Here you find 9 crystals of space group I4/mmm with their formation energy and density, all calculated with r2SCAN using the unnamed code.

```
crystal	formation energy (eV/atom)	density (g/cm³)
Ta3Cu2	0.037	14.3
HfNb2CN2	-1.167	9.9
TaGe3	0.367	9.7
Al2NiPt	-0.845	9.7
CuPdSn	-0.240	9.6
ZnPb2H6	0.377	7.8
Cu2PbS2	-0.350	7.4
Sr2Zn3As2O2	-1.491	5.8
NbAl2	-0.170	5.0
```

Sorting the table by formation energy does not bring the density values into any recognizable order.